## Data set: band gaps of crystals that contain hafnium

We calculate the band gaps of 15 crystals that contain hafnium with HSE06, running VASP 6.6.1, and collect the results in this table. We take the crystal structures from relaxations carried out with PBE+D3(BJ). The formula alone fixes the mean atomic mass, so this column is not a calculated result.

```
crystal              mean atomic mass (u)  band gap (eV)
HfTiCl8 (P-1)                       51.00           3.75
HfTe2 (CdI2 type)                  144.56           0.00
HfTiS4 (P2/m)                       59.10           0.81
HfPd2Te4Se2 (P3m1)                 117.74           0.00
HfTiI8 (C2)                        124.16           1.86
Hf2SnSe6 (P-3m1)                   105.50           0.96
HfCl4 (C2/c)                        64.06           5.11
HfGeSn3Se5S5 (P3m1)                 77.49           0.75
Zr2HfSeS5 (P3m1)                    66.69           1.04
HfMoTeSe3 (P3m1)                   106.49           0.00
HfNCl (R-3m)                        75.98           3.23
HfTiCl8 (P2)                        51.00           3.67
HfTiN2Cl2 (P2_1/m)                  54.21           2.14
Hf4Se3S5 (P3m1)                     92.60           1.34
Hf2Te3Se (P3m1)                    136.46           0.00
```

For the 5 crystals that contain chlorine, the band gap averages 3.58 eV, compared with 0.68 eV for the rest. As a rule, though not without exceptions, the mean atomic mass is lower where the band gap is larger. HfTiI8 and HfGeSn3Se5S5 run against this tendency: HfTiI8 has the larger band gap (1.86 eV against 0.75 eV), yet its mean atomic mass is higher (124.16 u against 77.49 u).